Below are transverse speed of sound, longitudinal speed of sound and elastic constant C13 of 11 crystals that contain gallium. They come from r2SCAN+D3(BJ) calculations run in VASP.

```
crystal             transverse speed of sound (km/s)  longitudinal speed of sound (km/s)  C13 (GPa)
GaN (wurtzite)                                   4.3                                 7.6      102.5
Ga2AsP (P-4m2)                                   3.3                                 5.6       55.3
Al3GaSb2P2 (P-4m2)                               3.2                                 5.7       54.2
AlGaIn2P4 (P3m1)                                 3.2                                 5.8       41.4
AlGaInAs3 (P3m1)                                 2.8                                 5.0       36.2
Ga2SbAs (P-4m2)                                  2.7                                 4.6       44.5
GaInAs2 (P3m1)                                   2.5                                 4.5       31.4
GaSb (wurtzite)                                  2.5                                 4.3       23.1
AlGaInSb3 (P3m1)                                 2.3                                 4.1       26.8
AlGaIn2Sb4 (P3m1)                                2.2                                 4.0       24.2
GaInSb2 (P3m1)                                   2.1                                 3.8       23.4
```

The transverse speed of sound and the elastic constant C13 tend to rise together. One exception involves GaSb and AlGaIn2Sb4. Of the two, GaSb has the higher transverse speed of sound, 2.5 km/s to 2.2 km/s. Its elastic constant C13, at 23.1 GPa, is lower than the 24.2 GPa of AlGaIn2Sb4. Averaged over the 6 crystals that contain indium, the elastic constant C13 is 30.6 GPa. The remaining crystals give 55.9 GPa.